**Table of transverse speed of sound, Poisson's ratio and density for crystals of space group C2/m that contain nitrogen**

With SevenNet-l3i5 in SevenNet 0.13.0, the transverse speed of sound, Poisson's ratio and density were calculated for 15 crystals of space group C2/m that contain nitrogen, and the table collects the results.

| crystal | transverse speed of sound (km/s) | Poisson's ratio | density (g/cm³) |
|---|---|---|---|
| Ti7NbN8 | 4.83 | 0.31 | 5.725 |
| Sc4InN5 | 4.74 | 0.25 | 5.123 |
| Zr2Ti3N5 | 4.73 | 0.28 | 6.132 |
| ZrTi2VN4 | 4.61 | 0.29 | 6.062 |
| Sc2Al2InN5 | 4.37 | 0.28 | 5.102 |
| Y6ScAlN8 | 4.15 | 0.26 | 5.440 |
| Sc2AlGa3N6 | 4.05 | 0.30 | 5.559 |
| Y6ScGaN8 | 4.02 | 0.26 | 5.713 |
| Zr7NbN8 | 4.00 | 0.30 | 7.223 |
| AlGa6N7 | 3.81 | 0.30 | 6.733 |
| Zr2HfN3 | 3.66 | 0.28 | 9.230 |
| ZrTi2TaN4 | 3.64 | 0.32 | 8.367 |
| Y6AlGaN8 | 3.58 | 0.31 | 5.742 |
| Hf2NbVN4 | 3.20 | 0.31 | 10.656 |
| TiTa2Nb2N5 | 2.58 | 0.38 | 10.339 |

In the table, the highest transverse speed of sound belongs to Ti7NbN8 (4.83 km/s) and the lowest transverse speed of sound to TiTa2Nb2N5 (2.58 km/s). Crystals with a higher transverse speed of sound tend to have a lower density. An exception is Ti7NbN8: its transverse speed of sound is higher than that of Sc2Al2InN5 (4.83 km/s against 4.37 km/s), yet its density is higher (5.725 g/cm³ against 5.102 g/cm³). The transverse speed of sound hardly separates ZrTi2TaN4 from Y6AlGaN8, at 3.64 km/s and 3.58 km/s, while the density does, at 8.367 g/cm³ and 5.742 g/cm³.